Comparing mean nearest-neighbour distance and elastic constant C12 across crystals of three elements

The table below gives the mean nearest-neighbour distance and elastic constant C12 for 8 crystals of three elements. All numbers come from PBE calculations run in VASP 6.6.1.

```
crystal      structure  mean nearest-neighbour distance (Å)  C12 (GPa)
Cd2AsCl           P3m1                                 2.65       38.5
PdMoSi    half-Heusler                                 2.56      159.9
HfNiSi    half-Heusler                                 2.50       97.2
ScAlP2            P3m1                                 2.43       50.1
Na2Sn2O3          R-3m                                 2.29       26.1
Be2HgS3         P6_3mc                                 2.16       43.3
YGaN2             P3m1                                 2.04       82.8
LiNbO3             R-3                                 1.95       99.9
```

The mean nearest-neighbour distance ranges from 1.95 Å for LiNbO3 to 2.65 Å for Cd2AsCl. There is no obvious pattern linking the elastic constant C12 to the mean nearest-neighbour distance in these data.